Table of density, Fermi velocity and mean nearest-neighbour distance for crystals of two elements

The table below gives the density, Fermi velocity and mean nearest-neighbour distance of 10 crystals of two elements, calculated with r2SCAN in GPAW. The column for mean atomic mass requires no calculation, since it follows from the formula.

```json
[
  {"crystal": "Hg2Pt (antifluorite)", "mean atomic mass (u)": 199, "density (g/cm³)": 14.696, "mean Fermi velocity (×10⁵ m/s)": 11.399, "mean nearest-neighbour distance (Å)": 2.797},
  {"crystal": "Cu2Pt (I4/mmm)", "mean atomic mass (u)": 107, "density (g/cm³)": 13.828, "mean Fermi velocity (×10⁵ m/s)": 8.582, "mean nearest-neighbour distance (Å)": 2.531},
  {"crystal": "TaGa3 (I4/mmm)", "mean atomic mass (u)": 98, "density (g/cm³)": 10.344, "mean Fermi velocity (×10⁵ m/s)": 3.859, "mean nearest-neighbour distance (Å)": 2.686},
  {"crystal": "AgMo (Cmme)", "mean atomic mass (u)": 102, "density (g/cm³)": 10.232, "mean Fermi velocity (×10⁵ m/s)": 5.980, "mean nearest-neighbour distance (Å)": 2.687},
  {"crystal": "Nb3Si (Cu3Au type)", "mean atomic mass (u)": 77, "density (g/cm³)": 7.614, "mean Fermi velocity (×10⁵ m/s)": 3.086, "mean nearest-neighbour distance (Å)": 2.871},
  {"crystal": "SnSb (CsCl type)", "mean atomic mass (u)": 120, "density (g/cm³)": 7.442, "mean Fermi velocity (×10⁵ m/s)": 13.193, "mean nearest-neighbour distance (Å)": 3.266},
  {"crystal": "ZnIn (CsCl type)", "mean atomic mass (u)": 90, "density (g/cm³)": 7.270, "mean Fermi velocity (×10⁵ m/s)": 16.532, "mean nearest-neighbour distance (Å)": 2.990},
  {"crystal": "InSb (I-4m2)", "mean atomic mass (u)": 118, "density (g/cm³)": 7.149, "mean Fermi velocity (×10⁵ m/s)": 12.430, "mean nearest-neighbour distance (Å)": 3.035},
  {"crystal": "TeSe3 (P4/mmm)", "mean atomic mass (u)": 91, "density (g/cm³)": 6.119, "mean Fermi velocity (×10⁵ m/s)": 12.699, "mean nearest-neighbour distance (Å)": 2.888},
  {"crystal": "Na3Hg (Fm-3m)", "mean atomic mass (u)": 67, "density (g/cm³)": 4.018, "mean Fermi velocity (×10⁵ m/s)": 8.115, "mean nearest-neighbour distance (Å)": 3.308}
]
```

At 3.308 Å, the mean nearest-neighbour distance of Na3Hg is the largest in the table. That of Cu2Pt, at 2.531 Å, is the smallest. The density and the mean nearest-neighbour distance tend to move in opposite directions: crystals with a higher density mostly show a smaller mean nearest-neighbour distance. For SnSb and TeSe3 the tendency is reversed. The density is 7.442 g/cm³ for SnSb and 6.119 g/cm³ for TeSe3, while the mean nearest-neighbour distance is 3.266 Å and 2.888 Å, so that the mean nearest-neighbour distance of SnSb is larger despite its higher density.